# Crystals that contain vanadium and their formation energy and mean nearest-neighbour distance

Below you'll find the formation energy and mean nearest-neighbour distance of 12 crystals that contain vanadium. Everything was calculated in VASP 6.6.1 at the PBE level. The mean atomic mass is fixed by the formula alone and isn't an output of the calculations.

```
crystal	mean atomic mass (u)	formation energy (eV/atom)	mean nearest-neighbour distance (Å)
V3GeTe5Se (Fmm2)	94	-0.2484	2.72
NbVWSi6 (I4mm)	55	-0.4055	2.59
HfVW2Si4 (Pmm2)	89	-0.1769	2.57
V3Ir (Pm-3n)	86	-0.5057	2.46
TaNb2VN4 (R3m)	59	-0.9510	2.16
Ba2VInO6 (P4/mmm)	54	-2.3242	2.16
Na2VFeO4 (C2/m)	27	-1.7524	2.08
TiVW2N2 (C222)	82	-0.6304	2.08
Ta3Nb2VN6 (P31m)	72	-1.1546	2.05
TaVO4 (P2_1)	49	-2.5563	2.02
VAlCu4O6 (F222)	36	-1.2430	2.00
TaVO5 (I4mm)	45	-2.4216	1.81
```

The largest mean nearest-neighbour distance in the table belongs to V3GeTe5Se, at 2.72 Å, and the smallest to TaVO5, at 1.81 Å. In most cases, a crystal with a larger mean nearest-neighbour distance also has a higher formation energy. It doesn't hold for Ba2VInO6 compared with Ta3Nb2VN6. Its mean nearest-neighbour distance is larger (2.16 Å against 2.05 Å), yet its formation energy, at -2.3242 eV/atom, is lower than that of Ta3Nb2VN6, at -1.1546 eV/atom. With mean nearest-neighbour distance at 2.05 Å and 2.02 Å, Ta3Nb2VN6 and TaVO4 are practically twins there, but not in formation energy, where they have -1.1546 eV/atom and -2.5563 eV/atom.